# Results for crystals of space group R3m: volume per atom, formation energy and density

The table gives volume per atom, formation energy and density of 12 crystals of space group R3m. These are calculated values, obtained with PBEsol in VASP. Mean atomic mass is included for reference. It is derived from the formula alone.

| crystal | volume per atom (Å³) | mean atomic mass (u) | formation energy (eV/atom) | density (g/cm³) |
|---|---|---|---|---|
| Bi4Sb3As | 31.3 | 160 | 0.01 | 8.455 |
| Al2Ga5Bi3As4 | 26.4 | 95 | -0.10 | 5.964 |
| InAu2SnBi2 | 26.2 | 174 | -0.09 | 11.048 |
| Cd5SeS4 | 25.5 | 77 | -0.60 | 5.016 |
| Al4GaSb2As3 | 25.4 | 65 | -0.24 | 4.227 |
| SrHfNi2Sb2 | 21.4 | 105 | -0.67 | 8.109 |
| AlGa4P4N | 18.1 | 44 | -0.39 | 4.070 |
| GaAgSO | 14.1 | 56 | -0.64 | 6.641 |
| Co2Ni2PtSi10 | 13.3 | 47 | -0.53 | 5.918 |
| AlInCu3O6 | 11.2 | 39 | -1.29 | 5.767 |
| LaYB6C6 | 9.7 | 26 | -0.08 | 4.473 |
| WMoB4 | 9.0 | 54 | -0.44 | 9.881 |

The volume per atom of Bi4Sb3As is the largest in the set (31.3 Å³). The volume per atom of WMoB4 is the smallest (9.0 Å³). Crystals with a higher mean atomic mass mostly have a larger volume per atom as well. The trend fails for SrHfNi2Sb2 and Cd5SeS4. Of the two, SrHfNi2Sb2 has the higher mean atomic mass, at 105 u against 77 u. Yet its volume per atom of 21.4 Å³ is smaller than the 25.5 Å³ of Cd5SeS4. Mean volume per atom: 28.0 Å³ for the 3 crystals that contain bismuth, 16.4 Å³ for the rest.